# Crystals that contain titanium: formation energy, mean nearest-neighbour distance and density

Calculations with PBEsol, carried out in Quantum ESPRESSO 7.5, yielded the formation energy, mean nearest-neighbour distance and density of the 9 crystals that contain titanium shown in the table.

| crystal | structure | formation energy (eV/atom) | mean nearest-neighbour distance (Å) | density (g/cm³) |
|---|---|---|---|---|
| TiTaIr4 | F-43m | −0.27 | 2.691 | 17.714 |
| TiTaAl2 | Amm2 | −0.32 | 2.793 | 7.321 |
| ZrTiNbN3 | P3m1 | −1.69 | 2.170 | 7.213 |
| BaSrHfTiO6 | I-4 | −3.34 | 2.128 | 6.993 |
| TiGe2 | Fddd | −0.52 | 2.606 | 6.902 |
| Zr2Ti2CrN5 | Immm | −1.61 | 2.132 | 6.451 |
| Ti3WO8 | P2/m | −2.82 | 1.940 | 5.965 |
| Sr2TiZnO6 | P4/mmm | −2.39 | 2.094 | 5.368 |
| TiO2 | P3_221 | −3.03 | 1.807 | 2.249 |

A higher density is in general accompanied by a larger mean nearest-neighbour distance. An exception is formed by TiTaIr4 and TiTaAl2: TiTaIr4 has the higher density (17.714 g/cm³ against 7.321 g/cm³), yet its mean nearest-neighbour distance is smaller (2.691 Å against 2.793 Å). The 4 crystals that contain oxygen have a mean density of 5.144 g/cm³, against 9.120 g/cm³ for the remaining ones.

Some of these crystals exist only on paper, and calculations of this kind do not reveal whether all of them can be made.